Each row is one of 10 crystals of space group P-6m2. The columns hold the degree of spin polarisation near the Fermi level and formation energy. We calculated them in VASP 6.6.1 with PBEsol.

```
crystal,degree of spin polarisation (%),formation energy (eV/atom)
DyFePd4,71.65,-0.34
DyFeNi4,72.63,-0.24
Nd2NiSi3,60.69,-0.72
DyFePt4,56.21,-0.53
Y2MnFeO6,31.14,-2.58
InNi4,64.86,0.28
Co6NiIr,17.33,0.00
Ti3Fe3Sn2,4.43,-0.14
Nb4CrN5,18.73,-1.17
VPt4Ge,26.43,-0.30
```

The highest degree of spin polarisation near the Fermi level belongs to DyFeNi4 (72.63 %). The lowest degree of spin polarisation near the Fermi level belongs to Ti3Fe3Sn2 (4.43 %). Knowing the formation energy of a crystal in this table does not tell you much about its degree of spin polarisation near the Fermi level. Going down a group gives the series DyFeNi4 72.63 %, DyFePd4 71.65 %, DyFePt4 56.21 %. The degree of spin polarisation near the Fermi level falls from each member to the next.